Calculations with r2SCAN in VASP gave the density and volume per atom listed here for 14 crystals that contain indium. The mean atomic mass was not a calculated result but followed from the formula.

| crystal | structure | density (g/cm³) | volume per atom (Å³) | mean atomic mass (u) |
|---|---|---|---|---|
| ScTa2InO8 | P2 | 7.5 | 11.9 | 54.1 |
| YInN2 | R-3m | 7.1 | 13.6 | 57.9 |
| InAlN2 | P2/m | 6.7 | 10.5 | 42.5 |
| ScInN2 | Pmmn | 6.5 | 12.1 | 46.9 |
| LiIn3 | Cu3Au type | 6.4 | 22.8 | 87.8 |
| InCuO | Cmme | 6.0 | 17.8 | 64.8 |
| InAlN2 | I-42d | 5.5 | 12.7 | 42.5 |
| Li2InCd | Heusler | 5.5 | 18.3 | 60.3 |
| MgIn2N2F2 | F-43m | 5.2 | 14.5 | 45.7 |
| AlIn3SbAs3 | P3m1 | 5.2 | 28.7 | 89.7 |
| Sr2AlInSn2 | P6_3mc | 5.1 | 30.2 | 92.4 |
| Al2In4Sb5P | P3m1 | 5.1 | 31.6 | 96.1 |
| Sc3Al2InN6 | P-1 | 5.0 | 10.7 | 32.3 |
| AlGa2In2P5 | Imm2 | 4.1 | 22.4 | 55.1 |

The smallest volume per atom in the table belonged to InAlN2 (P2/m) (10.5 Å³), the largest to Al2In4Sb5P (31.6 Å³). Crystals with a larger volume per atom mostly had a higher mean atomic mass as well. A counterexample was InAlN2 (I-42d) compared with ScTa2InO8. Its volume per atom of 12.7 Å³ exceeded the 11.9 Å³ of ScTa2InO8, but its mean atomic mass of 42.5 u was lower than the 54.1 u of ScTa2InO8. LiIn3 and AlGa2In2P5 had nearly the same volume per atom, 22.8 Å³ and 22.4 Å³, but clearly different mean atomic mass: 87.8 u against 55.1 u.